Crystals that contain titanium: density and volume per atom

The table below holds 10 crystals that contain titanium. Its columns give the density and volume per atom. The values come from calculations with PET-MAD-S 1.6 in UPET. Unlike the other columns, the mean atomic mass is not computed. It is taken from the formula.

| crystal | density (g/cm³) | mean atomic mass (u) | volume per atom (Å³) |
|---|---|---|---|
| ZrHf2TiCu4Si8 (I4mm) | 6.84 | 60.9 | 14.80 |
| HfTi3 (Imm2) | 7.10 | 80.5 | 18.82 |
| TiVSi2 (Immm) | 4.73 | 38.7 | 13.60 |
| Ti3GeC2 (P6_3/mmc) | 5.39 | 40.0 | 12.35 |
| TiSi2N4 (R3m) | 4.13 | 22.9 | 9.20 |
| ZrTiGe2O6 (Fm-3m) | 4.99 | 38.0 | 12.67 |
| SrCa2Ti3O9 (Amm2) | 4.33 | 30.4 | 11.65 |
| ZrTiO4 (I4_1/a) | 5.24 | 33.8 | 10.74 |
| TiSnPb2O6 (P4mm) | 8.49 | 67.7 | 13.25 |
| Zr2HfTiO8 (Cmmm) | 6.11 | 44.7 | 12.15 |

The range of the volume per atom runs from 9.20 Å³ for TiSi2N4 to 18.82 Å³ for HfTi3. Crystals with a higher mean atomic mass mostly have a larger volume per atom as well. This is a tendency, not a strict rule. Zr2HfTiO8 and TiVSi2 do not fit the tendency. Zr2HfTiO8 has a higher mean atomic mass (44.7 u, against 38.7 u for TiVSi2). Its volume per atom is smaller all the same (12.15 Å³, against 13.60 Å³). The 3 crystals that contain hafnium have a mean volume per atom of 15.26 Å³. The others have a mean of 11.92 Å³. Keep one limit in mind. Such calculations cannot show that every crystal here can be made. Some have only been described on paper.